Crystals of space group I-42d and their calculated minimum direct gaps

The table below lists the minimum direct gaps of 11 crystals of space group I-42d, as calculated with GLLB-SC in GPAW 26.7.0. The structures on which these results rest had been relaxed with PBE beforehand. The mean atomic mass is given for reference. It is determined by the formula rather than by the calculations.

```
crystal  minimum direct gap (eV)  mean atomic mass (u)
LiCuH2                      4.32                  18.1
SiO2                       10.09                  20.0
MgSiN2                      6.62                  20.1
Si2GeN4                     5.06                  26.4
SiS2                        5.58                  30.7
GeS2                        4.21                  45.6
Si2PbN4                     1.91                  45.6
ZnBeSe2                     3.82                  58.1
SiSe2                       4.25                  62.0
ZrSe2                       3.43                  83.1
CdBi2S4                     2.35                  94.1
```

A general tendency may be observed here: the higher the mean atomic mass, the smaller, as a rule, the minimum direct gap. The tendency does not hold in every case. Compare SiSe2 and Si2PbN4: the former has the higher mean atomic mass (62.0 u against 45.6 u), but its minimum direct gap is larger (4.25 eV against 1.91 eV). The minimum direct gap decreases steadily along SiO2 10.09 eV, SiS2 5.58 eV, SiSe2 4.25 eV, where one element is replaced by the next one down its group.